**Table of lattice parameter c and formation energy for crystals with the wurtzite structure**

For 12 crystals with the wurtzite structure, the lattice parameter c and formation energy were calculated with PBE+D3(BJ) in VASP and are given in the table.

```
crystal,c (Å),formation energy (eV/atom)
GeC,5.31,0.34
GaN,5.21,-0.57
SiC,5.04,-0.32
InN,5.75,0.01
AlSb,7.15,-0.07
BiP,6.00,0.26
CdS,6.76,-0.67
AuBr,8.14,0.08
MgSe,6.77,-1.23
ZnTe,7.07,-0.37
BeTe,6.50,-0.29
CdTe,7.56,-0.34
```

No systematic connection between the lattice parameter c and the formation energy can be made out from the values listed. The highest formation energy in the table is found for GeC (0.34 eV/atom), the lowest for MgSe (−1.23 eV/atom).